# Crystals that contain aluminium: calculated Debye temperature and mean nearest-neighbour distance

The following table summarises the Debye temperature and mean nearest-neighbour distance obtained so far for 18 crystals that contain aluminium. Every value comes from a calculation with SevenNet-0, run in SevenNet.

| crystal | elastic Debye temperature (K) | mean nearest-neighbour distance (Å) |
|---|---|---|
| AlGa3InSb5 (Imm2) | 181.47 | 2.72 |
| NbAlCo2 (P4/mmm) | 351.52 | 2.58 |
| AlGa3Bi2As2 (Cm) | 177.60 | 2.55 |
| Al3CuAg (P3m1) | 169.00 | 2.54 |
| Al2CoPt (P4/mmm) | 273.26 | 2.54 |
| Al3CoNiRh (P3m1) | 358.17 | 2.50 |
| AlGa2As3 (C222) | 290.55 | 2.48 |
| AlGaIn3P5 (R3m) | 300.25 | 2.46 |
| Al4As3P (P3m1) | 380.35 | 2.44 |
| Al3InP4 (P-43m) | 394.44 | 2.41 |
| HfAlC2 (R-3m) | 533.35 | 2.21 |
| ZrAlW2C4 (C2/m) | 285.86 | 2.16 |
| Sr4TaNbAl2O12 (I4/mmm) | 592.13 | 2.10 |
| VMnAlB2 (Amm2) | 522.02 | 2.02 |
| AlGaIn2O6 (R3) | 495.78 | 1.98 |
| BaAlGaH2O3 (P-62c) | 376.80 | 1.95 |
| MgZnAl4O8 (F-43m) | 736.01 | 1.94 |
| Li2Al2SiGe3O12 (P1) | 563.84 | 1.76 |

On the whole, crystals with a larger mean nearest-neighbour distance tend to have a lower Debye temperature, although the trend is not without exceptions. Against this trend, HfAlC2 combines a larger mean nearest-neighbour distance than BaAlGaH2O3 (2.21 Å versus 1.95 Å) with a Debye temperature that is higher (533.35 K versus 376.80 K). Al3CoNiRh and ZrAlW2C4 form a further exception: Al3CoNiRh has the larger mean nearest-neighbour distance of the two (2.50 Å against 2.16 Å), yet its Debye temperature of 358.17 K is higher than the 285.86 K of ZrAlW2C4.